This page collects calculated defect formation energy and maximum shift of a host atom for 11 point defects in crystals that contain silicon. The calculations used PBEsol in VASP 6.6.1.

```
crystal      crystal structure                                                                                         defect  defect formation energy (eV)  max. shift of a host atom (Å)
Si11Ge                    Pmm2                                                     Si vacancy (site 6 of 7), cell of 23 atoms                          3.40                          0.394
SiC3                       R3m  C vacancy (next to 3 C and 1 Si), −0.75% biaxial strain in the (0001) plane, cell of 27 atoms                          3.00                          0.370
Al2SiO5                    P-1                                              Al-on-Si antisite (site 1 of 2), cell of 32 atoms                          2.43                          0.128
ZrCo2Si2                I4/mmm                                                                   Co vacancy, cell of 24 atoms                          1.60                          0.253
ZnCoSiO4                  Imma                                                                   Co vacancy, cell of 27 atoms                          1.45                          0.096
Pt10Si2SnPb               Pmmm                                                     Pt vacancy (site 4 of 4), cell of 27 atoms                          1.21                          0.164
Si4C                       R3m                                                     Si vacancy (site 8 of 8), cell of 29 atoms                          0.91                          0.591
Ni2Si                     Pnma                                                                   Si vacancy, cell of 23 atoms                          0.67                          0.185
Ta4ZnSiC2                P-6m2                                                              Ta interstitial, cell of 33 atoms                          0.64                          1.856
FeCo2Si                Heusler                                                            Fe-on-Co antisite, cell of 32 atoms                         −0.22                          0.016
Si3Sn                     Cmcm                                                               F interstitial, cell of 33 atoms                         −2.06                          1.003
```

The highest defect formation energy in the table belongs to the Si vacancy in Si11Ge, at 3.40 eV. The lowest belongs to the F interstitial in Si3Sn, at −2.06 eV. Knowing the defect formation energy tells little about the maximum shift of a host atom here.

Defect energies are given for atoms exchanged with the pure elements. The defects themselves are neutral.